What follows is a table of densities of states near the Fermi level for 20 crystals of space group P-3m1, computed with PBE in FLEUR MaX-R8.1. The crystal structures had been relaxed with PBEsol before these calculations. The column for mean atomic mass doesn't depend on the calculations at all, only on the formula.

```
crystal,mean atomic mass (u),DOS within 0.2 eV of the Fermi level (states/eV per atom)
V2N3,29,0.474
Co2NiSi6,38,0.231
VMoC2,43,0.730
Ti2NbAl3,45,0.639
Zr2TiN3,45,0.343
Li2Mg3Au,47,0.341
ZrNb2C3,52,0.307
Zr3CN2,52,0.298
ZrMoCN,53,0.576
HfV2N3,54,0.706
NbMoN2,54,0.385
Hf2NbO6,61,0.679
ZrWMo2N4,65,0.377
LaMg2Ge2,67,0.548
Zr2HfN3,67,0.303
LaAl2Ge2,68,0.367
WMoC2,76,0.329
InAg3,110,0.298
In3Ag2,112,0.387
Mg2CdBi2,116,0.284
```

The highest density of states near the Fermi level in the table belongs to VMoC2 at 0.730 states/eV per atom, and the lowest to Co2NiSi6 at 0.231 states/eV per atom. No clear trend links density of states near the Fermi level to mean atomic mass in this set.